## Results for films that contain oxygen: band gap and mean nearest-neighbour distance

Using CP2K with optB88-vdW, we calculated the band gap and mean nearest-neighbour distance of 11 films that contain oxygen. The table summarizes the values.

| crystal | crystal structure | film | band gap (eV) | mean nearest-neighbour distance (Å) |
|---|---|---|---|---|
| RuO2(001) | rutile | 6.2 Å | 0.0 | 1.8799 |
| Y6Sc3Al3S4O14(11-20) | – | 8 Å, S at the surface | 3.0 | 2.0330 |
| CdO(110) | zinc blende | 10.9 Å | 0.4 | 2.1794 |
| LiNbO3(0001) | R-3 | 9.5 Å | 3.9 | 1.9296 |
| GeO2(0001) | P3_221 | 7.7 Å | 2.6 | 1.7761 |
| Ge5Te2O8(001) | – | 9 Å, Te at the surface | 0.0 | 1.9250 |
| Li2O(010) | Pnma | 7.7 Å | 2.4 | 1.8960 |
| Y2ScAlO6(11-20) | – | 8 Å, O at the surface | 3.6 | 1.9739 |
| Ge5S2O8(001) | – | 9 Å, S at the surface | 1.5 | 1.8093 |
| Ta2O5(110) | Cmmm | 11.1 Å | 2.4 | 1.9007 |
| TiO2(100) | I4_1/amd | 5.7 Å | 2.1 | 1.8694 |

- At the upper end of the mean nearest-neighbour distance values is CdO(110), with 2.1794 Å. At the lower end is GeO2(0001), with 1.7761 Å.
- There is no clear connection between the mean nearest-neighbour distance and the band gap of these crystals.
- Although RuO2(001) and Li2O(010) share almost the same mean nearest-neighbour distance (1.8799 Å against 1.8960 Å), the band gap of RuO2(001) is 0.0 eV and that of Li2O(010) is 2.4 eV.